Calculated density of states near the Fermi level and surface energy of films with (110) faces

The table lists the density of states near the Fermi level and surface energy of 9 films with (110) faces. All values were calculated with LDA in Quantum ESPRESSO 7.5.

```
crystal       crystal structure    film  DOS within 0.2 eV of the Fermi level (states/eV per atom)  surface energy (J/m²)
Cu(110)                     fcc   8.7 Å                                                       0.28                   2.11
HfN(110)              rock salt   9.5 Å                                                       0.43                   3.20
Al2Ru(110)         antifluorite  12.2 Å                                                       0.43                   1.73
TiMoSi4(110)               F222   8.0 Å                                                       0.52                   2.71
CoOsSb4(110)               P2/m   8.5 Å                                                       0.68                   1.16
WMoSi4(110)              P4/mmm   4.5 Å                                                       0.70                   2.51
WMo4(110)                  I4/m  14.8 Å                                                       0.75                   3.63
CuPt(110)                  P4mm   7.7 Å                                                       0.77                   2.32
LaMgSi(110)              I4_1md   6.1 Å                                                       0.86                   1.08
```

The density of states near the Fermi level is highest for LaMgSi(110), at 0.86 states/eV per atom, and lowest for Cu(110), at 0.28 states/eV per atom. The density of states near the Fermi level does not follow the surface energy in any consistent way here.